**Computed maximum gap near the Fermi level, maximum shift of a host atom and defect formation energy across copper interstitials in crystals that contain sulfur**

This table gives the maximum gap near the Fermi level, maximum shift of a host atom and defect formation energy of 12 copper interstitials in crystals that contain sulfur as calculated with r2SCAN in the unnamed code.

| crystal | crystal structure | defect | max. gap near the Fermi level (eV) | max. shift of a host atom (Å) | defect formation energy (eV) |
|---|---|---|---|---|---|
| Al2S3 | Cc | Cu interstitial, cell of 31 atoms | 2.98 | 0.126 | 2.2 |
| La3SO3 | R-3 | Cu interstitial, cell of 29 atoms | 1.97 | 0.062 | 0.8 |
| MgZnCd2S4 | Pm | Cu interstitial, cell of 33 atoms | 1.74 | 0.200 | 2.6 |
| KBiS2 | R-3m | Cu interstitial, cell of 29 atoms | 1.58 | 0.239 | 1.9 |
| ThSO | P4/nmm | Cu interstitial, cell of 25 atoms | 1.18 | 0.054 | 2.2 |
| Cd4SeS3 | P3m1 | Cu interstitial, cell of 33 atoms | 0.92 | 0.135 | 2.1 |
| Pb7TeSeS5 | R3m | Cu interstitial, cell of 43 atoms | 0.75 | 0.248 | 1.3 |
| Pb3TeSeS | P3m1 | Cu interstitial, cell of 25 atoms | 0.74 | 0.195 | 1.3 |
| ZnCu2GeS4 | I-42m | Cu interstitial, cell of 33 atoms | 0.53 | 0.144 | 2.3 |
| Ag10SbPS8 | Cm | Cu interstitial, cell of 41 atoms | 0.50 | 0.424 | 1.1 |
| FeS2 | Pnnm | Cu interstitial, cell of 25 atoms | 0.44 | 0.240 | 3.3 |
| In5AgSe4S4 | P-42m | Cu interstitial, cell of 29 atoms | 0.34 | 3.919 | 0.6 |

Crystals with a larger maximum gap near the Fermi level tend to have a smaller maximum shift of a host atom. Compare the Cu interstitial in MgZnCd2S4 with the Cu interstitial in Cd4SeS3: although the Cu interstitial in MgZnCd2S4 has the larger maximum gap near the Fermi level, 1.74 eV as opposed to 0.92 eV, its maximum shift of a host atom (0.200 Å) is larger than that of the Cu interstitial in Cd4SeS3 (0.135 Å). Of all crystals in the table, the Cu interstitial in Al2S3 has the largest maximum gap near the Fermi level, at 2.98 eV, and the Cu interstitial in In5AgSe4S4 the smallest, at 0.34 eV.

The energies listed are for neutral defects, where atoms are exchanged with the pure elements.